# A look at the density and volume per atom of crystals of two elements

I ran r2SCAN calculations in the unnamed code for 8 crystals of two elements, and the table collects the resulting density and volume per atom. The mean atomic mass in the table follows from the formula alone, not from any calculation.

\begin{tabular}{lrrr}
\hline
crystal & mean atomic mass (u) & density (g/cm³) & volume per atom (Å³) \\
\hline
Ca3Ti (Pm-3n) & 42 & 2.0 & 34.4 \\
MgO (WC type) & 20 & 3.5 & 9.7 \\
AlCu3 (Pmmn) & 54 & 7.5 & 12.0 \\
Be3C2 (P-3m1) & 10 & 2.4 & 7.1 \\
CdTe (wurtzite) & 120 & 5.6 & 35.3 \\
Ta3N2 (P-3m1) & 114 & 13.7 & 13.8 \\
Zn2C (antifluorite) & 48 & 6.9 & 11.4 \\
FeSi (zinc blende) & 42 & 3.7 & 19.0 \\
\hline
\end{tabular}

Of all the crystals in the table, Ta3N2 has the highest density, 13.7 g/cm³. The lowest density, 2.0 g/cm³, belongs to Ca3Ti. The density and the mean atomic mass largely move in step: the higher the one, the higher the other, as a rule. AlCu3 and CdTe break the pattern. With 7.5 g/cm³, AlCu3 has the higher density (against 5.6 g/cm³ for CdTe), while its mean atomic mass of 54 u is lower than the 120 u of CdTe. It may seem surprising that CdTe, with its heavier atoms, is the less dense of the two. The explanation is the space each atom occupies, 35.3 Å³ for CdTe against 12.0 Å³ for AlCu3. Because density is mean atomic mass over volume per atom, the larger volume outweighs the heavier mass.